### The estimated Vickers hardness and volume per atom of crystals of 5 elements

The table below lists the estimated Vickers hardness and volume per atom of 13 crystals of 5 elements, all calculated with MACE-MPA-0 in MACE.

| crystal | estimated Vickers hardness (GPa) | volume per atom (Å³) |
|---|---|---|
| Al2In4B2Sb3As5 (Amm2) | 2.9 | 25.787 |
| Al2GaIn3Sb3As3 (Pmm2) | 3.4 | 29.550 |
| AlGaInSb2As (C2) | 3.6 | 29.618 |
| AlGaInSb2As (Cm) | 3.7 | 29.675 |
| AlGa2In2Sb2As3 (Cm) | 3.7 | 28.236 |
| AlGa2In2SbAs4 (Cm) | 3.8 | 27.059 |
| Ga2In2SbAs2P (Pmm2) | 3.9 | 27.294 |
| AlGa2In3As4P2 (C222) | 4.2 | 25.571 |
| Al3InSbAs2P (Pmm2) | 4.4 | 25.465 |
| Al2Ga4Sb2AsP3 (Cm) | 5.3 | 24.106 |
| Al3GaInAs2P3 (Pm) | 5.6 | 22.883 |
| Al2GaInP2N2 (Pm) | 5.9 | 16.222 |
| AlGa3InBP6 (P1) | 6.0 | 20.001 |

The estimated Vickers hardness and the volume per atom tend to move in opposite directions: a higher estimated Vickers hardness mostly goes with a smaller volume per atom. Compare AlGaInSb2As (Cm) with Al2In4B2Sb3As5. The estimated Vickers hardness is 3.7 GPa for AlGaInSb2As (Cm) and 2.9 GPa for Al2In4B2Sb3As5, so AlGaInSb2As (Cm) has the higher estimated Vickers hardness, but its volume per atom is larger: 29.675 Å³ against 25.787 Å³. Averaged over the 9 crystals that contain antimony, the estimated Vickers hardness is 3.9 GPa. For the remaining crystals it is 5.4 GPa. The highest estimated Vickers hardness in the table belongs to AlGa3InBP6, at 6.0 GPa, and the lowest to Al2In4B2Sb3As5, at 2.9 GPa.